For each of 10 point defects in crystals that contain tantalum, the defect formation energy and density of states near the Fermi level were calculated with PBEsol, using VASP 6.6.1, and are entered in the table.

| crystal | crystal structure | defect | defect formation energy (eV) | DOS within 0.4 eV of the Fermi level (states/eV per atom) |
|---|---|---|---|---|
| TiTa2Nb2N5 | I4/mmm | Ta vacancy, cell of 49 atoms | -0.11 | 0.39 |
| ScTaInC | P6_3mc | Sc-on-Ta antisite, +0.8% biaxial strain in the (0001) plane, cell of 32 atoms | -0.11 | 0.36 |
| TaNbC2 | P4/mmm | Nb-on-Ta antisite, cell of 32 atoms | 0.05 | 0.34 |
| Ta2AlC | P6_3/mmc | H interstitial, cell of 33 atoms | 0.24 | 0.31 |
| TaN | NiAs type | Ta vacancy, cell of 35 atoms | 0.48 | 0.31 |
| Hf4TaC5 | I4/m | Ta-on-Hf antisite, cell of 30 atoms | 0.64 | 0.21 |
| Ta5Ge3 | I4/mcm | Ta vacancy (4-fold site), cell of 31 atoms | 1.66 | 0.38 |
| TaNbCo6 | P-6m2 | Co vacancy (site 2 of 2), cell of 23 atoms | 2.11 | 1.14 |
| Ta3Al5 | P4/mmm | Ta vacancy (site 1 of 3), cell of 31 atoms | 2.17 | 0.52 |
| ZrTa2Nb3N6 | Cm | N vacancy (next to 3 Nb and 3 Ta), cell of 35 atoms | 2.95 | 0.32 |

The density of states near the Fermi level does not follow the defect formation energy in any obvious way across these crystals.